For 11 crystals of four elements, the mean nearest-neighbour distance and density of states near the Fermi level given below were obtained from PBE calculations performed with VASP 6.6.1.

| crystal | structure | mean nearest-neighbour distance (Å) | DOS within 0.2 eV of the Fermi level (states/eV per atom) |
|---|---|---|---|
| Mn4AlGaB4 | C2/m | 2.0061 | 0.5 |
| NbRuPb2O6 | I4/m | 2.1459 | 0.3 |
| Nb4CrCN4 | R3m | 2.1645 | 0.4 |
| HfNb2MoN4 | Cm | 2.1896 | 0.3 |
| ZrNbCN | Pmm2 | 2.2445 | 0.8 |
| HfSnPbC | P3m1 | 2.4721 | 0.7 |
| Al4Ni2PtRu | R-3m | 2.5399 | 0.6 |
| Zr2TiNbSi4 | Pm | 2.5482 | 0.5 |
| LiZrNbAu | Pmm2 | 2.6947 | 0.9 |
| GaAg3Au3Sb | R3m | 2.8380 | 0.3 |
| AuBiTeSe | R3m | 2.9316 | 0.3 |

Those 3 crystals that contain zirconium show a mean density of states near the Fermi level of 0.7 states/eV per atom, whereas the others show 0.4 states/eV per atom. A comparison of the mean nearest-neighbour distance with the density of states near the Fermi level reveals no clear trend for the crystals listed.